Below are the mean nearest-neighbour distance and surface energy of 12 films that contain sulfur. All values come from calculations with PET-OMat-S in UPET.

```
crystal,crystal structure,film,mean nearest-neighbour distance (Å),surface energy (J/m²)
Zn3CdHgS5(11-20),R3m,5.9 Å,2.34,0.304
AgGaS2(110),I-42d,6.1 Å,2.30,0.348
CuSbS2(100),Pnma,12.0 Å,2.36,0.371
Pb6SeS5(100),C2/m,6.3 Å,2.93,0.587
Bi2SO2(101),I4/mmm,11.1 Å,2.34,0.323
Cd5TeSeS3(11-20),R3m,4.2 Å,2.55,0.204
CsCrS2(11-20),R-3m,7.3 Å,2.62,0.227
NaY2ScS4(010),C2/m,7.7 Å,2.64,0.897
TiCdCu2S4(100),I-42m,10.9 Å,2.27,0.655
ZrS(11-20),WC type,3.5 Å,2.58,1.242
CdS(110),zinc blende,16.8 Å,2.53,0.354
SnS2(001),Fd-3m,10.4 Å,2.55,0.297
```

With 1.242 J/m², the surface energy of ZrS(11-20) is the highest in the table. The surface energy of Cd5TeSeS3(11-20), 0.204 J/m², is the lowest. The mean nearest-neighbour distance does not rise or fall with the surface energy in any consistent manner here.